We calculated the maximum atomic spin moments of 8 crystals that contain fluorine at the r2SCAN level with VASP. The values are listed in the table below. The crystal structures had previously been relaxed with PBE+U. We note that the mean atomic mass follows from the composition and was not computed.

| crystal | structure | mean atomic mass (u) | max. spin moment of an atom (μB) |
|---|---|---|---|
| LiV2SnF9 | C2/c | 30.66 | 1.9 |
| CsNi2F6 | Fd-3m | 40.48 | 1.4 |
| Hf3CoO4F6 | Fm-3m | 55.17 | 2.8 |
| RbK2Mn2F7 | I4/mmm | 33.88 | 4.6 |
| KTl2FeF6 | Fm-3m | 61.77 | 4.3 |
| RbIn2FeF10 | Pmma | 40.07 | 4.3 |
| MnCu2F8 | P2_1/c | 30.36 | 2.9 |
| LiFePtF6 | P-31c | 41.32 | 4.2 |

We find no consistent trend linking the mean atomic mass to the maximum atomic spin moment among the entries listed.